This page collects calculated values of maximum atomic spin moment and gap between filled and empty levels for 6 point defects in crystals that contain oxygen. All calculations were carried out in VASP 6.6.1 with HSE06. Structural relaxation was carried out beforehand with r2SCAN, and the resulting structures were used without further change.

```
crystal  crystal structure                      defect  max. spin moment of an atom (μB)  gap between filled and empty levels (eV)
MgO              rock salt  Cr-doped, cell of 54 atoms                             3.661                                      2.89
SnO2              P4_2/mnm  Cr-doped, cell of 24 atoms                             2.060                                      2.18
NbAlO4                C2/m  Hf-doped, cell of 36 atoms                             0.692                                      2.14
Y2O3                 P-3m1                     5.56% N                             0.555                                      2.04
BeO               wurtzite                     6.25% P                             0.348                                      1.89
ZrO2              P4_2/nmc                    12.5% Ag                             0.253                                      1.44
```

Among the crystals listed, Cr-doped MgO has the largest gap between filled and empty levels, at 2.89 eV, while ZrO2 with 12.5% Ag has the smallest, at 1.44 eV. The two rankings, one by gap between filled and empty levels and one by maximum atomic spin moment, are identical for all entries. For Cr-doped SnO2 the gap between filled and empty levels is 2.18 eV and the maximum atomic spin moment 2.060 μB. For Hf-doped NbAlO4 the values are 2.14 eV and 0.692 μB, so only the maximum atomic spin moment differs appreciably.